The table gives calculated band gap, ionisation energy and electron affinity for 13 films with (110) faces. The calculations were done in VASP at the HSEsol level. The structures we used were relaxed beforehand with a different method, r2SCAN.

| crystal | crystal structure | film | band gap (eV) | ionisation energy (eV) | electron affinity (eV) |
|---|---|---|---|---|---|
| BiVO4(110) | I4_1/amd | 5.2 Å | 4.7 | 8.848 | 4.16 |
| Ta2O5(110) | C2/c | 9.1 Å | 4.4 | 7.639 | 3.23 |
| CuI(110) | zinc blende | 19.0 Å | 2.7 | 5.684 | 2.96 |
| GaCuS2(110) | I-42d | 7.5 Å | 2.6 | 6.206 | 3.58 |
| InAgSe2(110) | I-42d | 6.4 Å | 2.2 | 6.347 | 4.11 |
| SiGe(110) | zinc blende | 5.9 Å, H-capped | 2.1 | 5.139 | 2.99 |
| AlAs(110) | zinc blende | 18.1 Å | 1.6 | 5.835 | 4.25 |
| InCuSe2(110) | I-42d | 8.1 Å | 1.5 | 5.774 | 4.23 |
| Ga2GeS(110) | I-42d | 15.8 Å | 1.5 | 5.328 | 3.81 |
| HfSi2C3(110) | Cmc2_1 | 14.9 Å | 1.0 | 4.125 | 3.09 |
| CdSiBi2(110) | I-42d | 4.6 Å | 0.8 | 4.940 | 4.14 |
| Hf2InPt2Sb(110) | I-42d | 4.5 Å | 0.3 | 4.215 | 3.93 |
| ZnSnSb2(110) | I-42d | 6.7 Å | 0.3 | 4.990 | 4.74 |

When we compare the band gap with the ionisation energy, we see that a larger band gap usually comes with a higher ionisation energy. This does not hold for SiGe(110) and InCuSe2(110), though: the band gap of SiGe(110) is larger (2.1 eV compared with 1.5 eV), yet its ionisation energy is lower than that of InCuSe2(110) (5.139 eV compared with 5.774 eV).